**Calculated elastic constant C44, elastic constant C33 and mean nearest-neighbour distance of crystals that contain selenium**

The table lists the elastic constant C44, elastic constant C33 and mean nearest-neighbour distance of 9 crystals that contain selenium, calculated with PBEsol in CP2K.

```
crystal     structure  C44 (GPa)  C33 (GPa)  mean nearest-neighbour distance (Å)
LiZnPSe4          I-4      18.25      35.73                                2.318
LiAlCd2Se4      I-42m      23.89      55.32                                2.494
Bi2SeO2        I4/mmm      19.29     121.84                                2.540
AlInSe3      P6_3/mmc      31.46     128.80                                2.570
Cd4TeSe2S        P3m1      12.02      79.65                                2.631
Cd2TeSe          P3m1      11.89      74.10                                2.714
ScTlSe2          R-3m      32.42      92.07                                2.848
GeSnTeSe       P4/mmm      19.45     151.70                                2.991
GePbTeSe       P4/mmm      19.04     148.07                                3.025
```

With 3.025 Å, the mean nearest-neighbour distance of GePbTeSe is the largest in the table. The mean nearest-neighbour distance of LiZnPSe4, 2.318 Å, is the smallest. On the whole, the mean nearest-neighbour distance and the elastic constant C33 rise together: where the mean nearest-neighbour distance is larger, the elastic constant C33 is mostly higher too. Not every pair follows the tendency. Cd2TeSe has the larger mean nearest-neighbour distance (2.714 Å, compared with 2.540 Å for Bi2SeO2), yet its elastic constant C33 is lower (74.10 GPa, compared with 121.84 GPa).